**Crystals that contain phosphorus, volume per atom and minimum direct gap**

Below are volume per atom and minimum direct gap of 15 crystals that contain phosphorus, calculated with r2SCAN using VASP.

| crystal | volume per atom (Å³) | minimum direct gap (eV) |
|---|---|---|
| Cu2AgPSe4 (I-42m) | 21.74 | 0.54 |
| NiP2 (C2/c) | 14.64 | 0.60 |
| NiSi3P4 (I-42m) | 17.26 | 0.63 |
| Ga2InAs2P (Imm2) | 23.63 | 0.94 |
| Na3P (P6_3/mmc) | 22.94 | 1.01 |
| GaIn2P3 (Imm2) | 23.78 | 1.27 |
| B3P2N (Imm2) | 9.62 | 1.39 |
| LaZnPO (R-3m) | 18.45 | 1.46 |
| Al2Ga2As3P (Cm) | 22.18 | 1.51 |
| Mg3P2 (Pn-3m) | 21.40 | 1.53 |
| GaB2As2P (P3m1) | 15.81 | 1.58 |
| Ag3PS4 (Pmn2_1) | 21.31 | 1.59 |
| AlPSe4 (I-4) | 26.75 | 2.00 |
| Zn2GaPN4 (I-4) | 10.61 | 3.42 |
| CsP2H5O8 (P-1) | 12.09 | 6.39 |

AlPSe4 has the largest volume per atom (26.75 Å³), B3P2N the smallest (9.62 Å³). Sorting by the minimum direct gap does not sort the volume per atom in any clear way.